This entry collects the Grüneisen parameter and elastic constant C44 of 9 crystals of space group P-3m1. All values come from PBEsol calculations run in Quantum ESPRESSO 7.5.

```
crystal   Grüneisen parameter at 300 K  C44 (GPa)
BaMg2As2                           1.3      40.48
SrCd2As2                           1.4      25.50
AlIn2N3                            2.1     110.73
CaMg2Sb2                           1.3      29.97
YSc2N3                             1.8     148.50
WMoC2                              1.8     332.18
La2O3                              2.0      64.56
CaCd2Sb2                           1.4      14.68
La2SeO2                            1.6      62.32
```

The elastic constant C44 ranges from 14.68 GPa for CaCd2Sb2 to 332.18 GPa for WMoC2. Sorting the table by elastic constant C44 shows the Grüneisen parameter changing in the same direction in most cases, if not in all. Not every pair follows it, however. For BaMg2As2 the elastic constant C44 is 40.48 GPa and for SrCd2As2 it is 25.50 GPa, so BaMg2As2 has the higher elastic constant C44, but its Grüneisen parameter of 1.3 is smaller than the 1.4 found for SrCd2As2.